For 7 crystals that contain indium, effective hole masses were computed at the LAK level with VASP 6.6.1, as listed below. Structures were relaxed beforehand with LDA. The mean atomic mass is derived from the composition alone, not from the calculations.

| crystal | structure | mean atomic mass (u) | hole mass (mₑ) |
|---|---|---|---|
| Ga7InSb8 | P3m1 | 98.6 | 0.2 |
| AlGa2InSb4 | Cm | 96.0 | 0.1 |
| Ga4InAs5 | R3m | 76.8 | 0.2 |
| In2CdS4 | spinel | 67.2 | 1.0 |
| AlIn3O6 | R3 | 46.7 | 2.9 |
| Sc2AlInO6 | R3 | 32.8 | 1.9 |
| Sc8AlInN10 | P2/m | 32.1 | 0.5 |

A higher mean atomic mass tends to go with a smaller effective hole mass in this set. The trend breaks for AlIn3O6 and Sc8AlInN10. Although the mean atomic mass of AlIn3O6 is higher, at 46.7 u against 32.1 u, its effective hole mass of 2.9 mₑ is larger than the 0.5 mₑ of Sc8AlInN10. The effective hole mass is largest for AlIn3O6 at 2.9 mₑ and smallest for AlGa2InSb4 at 0.1 mₑ. Averaged over the 3 crystals that contain gallium, the effective hole mass is 0.2 mₑ. The remaining entries average 1.6 mₑ.